We tabulate the surface energy, mean nearest-neighbour distance, maximum atomic spin moment and work function for 11 films that contain manganese. Every entry was calculated. The method is PBEsol, and the program is Quantum ESPRESSO.

```json
[
  {"crystal": "CaMnSi(100)", "crystal structure": "P4/nmm", "film": "5.8 Å", "surface energy (J/m²)": 1.3, "mean nearest-neighbour distance (Å)": 2.5285, "max. spin moment of an atom (μB)": 2.134, "work function (eV)": 3.18},
  {"crystal": "Mn2AlB2(100)", "crystal structure": "Cmmm", "film": "8.6 Å", "surface energy (J/m²)": 3.5, "mean nearest-neighbour distance (Å)": 1.9964, "max. spin moment of an atom (μB)": 2.357, "work function (eV)": 4.62},
  {"crystal": "MnCoB2(100)", "crystal structure": "Pmn2_1", "film": "9.0 Å", "surface energy (J/m²)": 3.4, "mean nearest-neighbour distance (Å)": 1.9332, "max. spin moment of an atom (μB)": 2.521, "work function (eV)": 5.09},
  {"crystal": "MnFe2Ni9(0001)", "crystal structure": "P-3m1", "film": "18.2 Å", "surface energy (J/m²)": 2.4, "mean nearest-neighbour distance (Å)": 2.4494, "max. spin moment of an atom (μB)": 3.067, "work function (eV)": 5.21},
  {"crystal": "YMnO3(100)", "crystal structure": "Pnma", "film": "11.2 Å", "surface energy (J/m²)": 1.1, "mean nearest-neighbour distance (Å)": 1.9731, "max. spin moment of an atom (μB)": 3.070, "work function (eV)": 4.01},
  {"crystal": "Mn2ZnNi(110)", "crystal structure": "P4/mmm", "film": "4.1 Å", "surface energy (J/m²)": 1.8, "mean nearest-neighbour distance (Å)": 2.4323, "max. spin moment of an atom (μB)": 3.503, "work function (eV)": 4.58},
  {"crystal": "MnNi(110)", "crystal structure": "CsCl type", "film": "10.1 Å", "surface energy (J/m²)": 2.0, "mean nearest-neighbour distance (Å)": 2.4403, "max. spin moment of an atom (μB)": 3.530, "work function (eV)": 4.74},
  {"crystal": "MnPtAs(110)", "crystal structure": "half-Heusler", "film": "6.3 Å", "surface energy (J/m²)": 1.3, "mean nearest-neighbour distance (Å)": 2.5238, "max. spin moment of an atom (μB)": 3.786, "work function (eV)": 4.69},
  {"crystal": "MnPt3(111)", "crystal structure": "Cu3Au type", "film": "4.5 Å", "surface energy (J/m²)": 2.0, "mean nearest-neighbour distance (Å)": 2.6927, "max. spin moment of an atom (μB)": 3.941, "work function (eV)": 5.31},
  {"crystal": "MnAu4(110)", "crystal structure": "I4/m", "film": "9.1 Å", "surface energy (J/m²)": 1.4, "mean nearest-neighbour distance (Å)": 2.7418, "max. spin moment of an atom (μB)": 3.978, "work function (eV)": 4.99},
  {"crystal": "MnAu2(001)", "crystal structure": "I4/mmm", "film": "4.3 Å", "surface energy (J/m²)": 1.5, "mean nearest-neighbour distance (Å)": 2.7586, "max. spin moment of an atom (μB)": 4.088, "work function (eV)": 4.86}
]
```

Crystals with a larger mean nearest-neighbour distance mostly have a larger maximum atomic spin moment as well. This is a tendency, not a strict rule. Compare CaMnSi(100) with YMnO3(100). The mean nearest-neighbour distance is larger for CaMnSi(100), at 2.5285 Å against 1.9731 Å. The maximum atomic spin moment of CaMnSi(100), 2.134 μB, is nevertheless smaller than that of YMnO3(100), 3.070 μB.